### Volume per atom and density for a set of crystals of two elements

The table below lists the volume per atom and density of 13 crystals of two elements, as calculated with LDA+SOC in the unnamed plane-wave code. Unlike the other columns, the mean atomic mass is obtained from the formula alone and was not calculated.

\begin{tabular}{lrrr}
\hline
crystal & volume per atom (Å³) & mean atomic mass (u) & density (g/cm³) \\
\hline
LaBi (rock salt) & 34.2 & 173.9 & 8.45 \\
MgTe (wurtzite) & 32.4 & 76.0 & 3.89 \\
InTe (rock salt) & 28.5 & 121.2 & 7.07 \\
SnSb (rock salt) & 27.6 & 120.2 & 7.24 \\
LaS (rock salt) & 24.0 & 85.5 & 5.92 \\
YHg (CsCl type) & 23.5 & 144.7 & 10.22 \\
GaAs (zinc blende) & 22.0 & 72.3 & 5.47 \\
ZnSe (zinc blende) & 21.6 & 72.2 & 5.56 \\
KIr (CsCl type) & 21.0 & 115.7 & 9.16 \\
AlCd3 (P-3m1) & 19.6 & 91.1 & 7.72 \\
AgCl (rock salt) & 19.2 & 71.7 & 6.20 \\
CdS (rock salt) & 19.0 & 72.2 & 6.30 \\
GaN (zinc blende) & 11.1 & 41.9 & 6.29 \\
\hline
\end{tabular}

- Crystals with a higher density are generally found to have a higher mean atomic mass as well, although the trend is not followed in every case.
- If GaN is compared with MgTe, the tendency is seen to be reversed. The density of GaN (6.29 g/cm³) is higher than that of MgTe (3.89 g/cm³), whereas its mean atomic mass (41.9 u) is lower than that of MgTe (76.0 u).
- For MgTe, the volume per atom is 32.4 Å³, whereas for GaN it is 11.1 Å³. This difference is large enough that MgTe is the less dense crystal, even though its atoms are heavier on average.
- Likewise, the tendency is not followed by AgCl and GaAs. For AgCl, a density of 6.20 g/cm³ is found, against 5.47 g/cm³ for GaAs, while the mean atomic mass of AgCl (71.7 u) is lower than that of GaAs (72.3 u).
- The lower density of GaAs compared with AgCl is accounted for entirely by the room its atoms take up, with a volume per atom of 22.0 Å³ against 19.2 Å³. The heavier atoms of GaAs are outweighed by this difference in volume.